## Computed maximum atomic spin moments for crystals of space group R3m that contain cobalt

I've put the maximum atomic spin moments of 16 crystals of space group R3m that contain cobalt into the table below. The figures come from PBE calculations run in VASP 6.6.1. The mean atomic mass follows from the formula alone and needs no calculation of this kind.

| crystal | max. spin moment of an atom (μB) | mean atomic mass (u) |
|---|---|---|
| Mn2Fe2Co2PdPt | 3.5 | 80.12 |
| MnFe2Co2NiPdPt | 3.4 | 80.59 |
| FeCoNiPd | 2.7 | 69.97 |
| Mg2CoGeO4 | 2.5 | 30.52 |
| MgCo4O5 | 2.5 | 34.00 |
| Co3Cu2Pt3 | 2.0 | 111.14 |
| LiFe3Co3Ge4 | 1.9 | 58.34 |
| La2TiCrCo15 | 1.8 | 66.40 |
| Ca2Co10Bi3 | 1.7 | 86.43 |
| Al2CoNi | 1.3 | 42.90 |
| YZr2Co9 | 1.3 | 66.81 |
| Ti13Al9Co8 | 0.5 | 44.55 |
| Ta3AlCo8 | 0.4 | 86.77 |
| Nb3AlCo8 | 0.3 | 64.76 |
| NbVCo6 | 0.0 | 62.18 |
| Mg4CoPt4Sn6 | 0.0 | 109.92 |

I can't see any clear relation between maximum atomic spin moment and mean atomic mass in this table. If you take the 3 crystals that contain palladium, their mean maximum atomic spin moment comes to 3.2 μB, against 1.2 μB for the remainder.